## Computed surface energy, band gap and ionisation energy for films with (100) faces that contain sulfur

The surface energy, band gap and ionisation energy of 9 films with (100) faces that contain sulfur fill the table below. None of these numbers is measured. VASP 6.6.1 computes them all with r2SCAN.

| crystal | crystal structure | film | surface energy (J/m²) | band gap (eV) | ionisation energy (eV) |
|---|---|---|---|---|---|
| CdAg2SiS4(100) | I-42m | 13.8 Å | 0.7 | 1.1 | 6.243 |
| ZnCd2S3(100) | C2 | 6.0 Å | 0.5 | 2.4 | 6.211 |
| CsCSN(100) | Pnma | 4.1 Å | 0.1 | 4.9 | 6.077 |
| Zn2CdSeS2(100) | I-4m2 | 9.9 Å | 0.5 | 2.2 | 6.025 |
| Zn5TeSe2S2(100) | Imm2 | 8.0 Å | 0.4 | 2.0 | 5.467 |
| InCd2CuS4(100) | I-42m | 8.5 Å | 1.0 | 1.1 | 5.064 |
| Zn4TeSe2S(100) | I-42m | 8.5 Å | 0.9 | 0.8 | 4.690 |
| KAuS(100) | Cmcm | 12.5 Å | 0.2 | 2.4 | 4.587 |
| LaHS(100) | P4/nmm | 16.3 Å | 1.0 | 0.9 | 3.874 |

Sort the crystals by surface energy, and their band gaps mostly run the other way. The trend does not hold for ZnCd2S3(100) and Zn5TeSe2S2(100). The surface energy of ZnCd2S3(100) (0.5 J/m²) exceeds that of Zn5TeSe2S2(100) (0.4 J/m²), while the band gap of ZnCd2S3(100) (2.4 eV) is larger than the 2.0 eV of Zn5TeSe2S2(100). No crystal here has a band gap above that of CsCSN(100), 4.9 eV, and none falls below that of Zn4TeSe2S(100), 0.8 eV.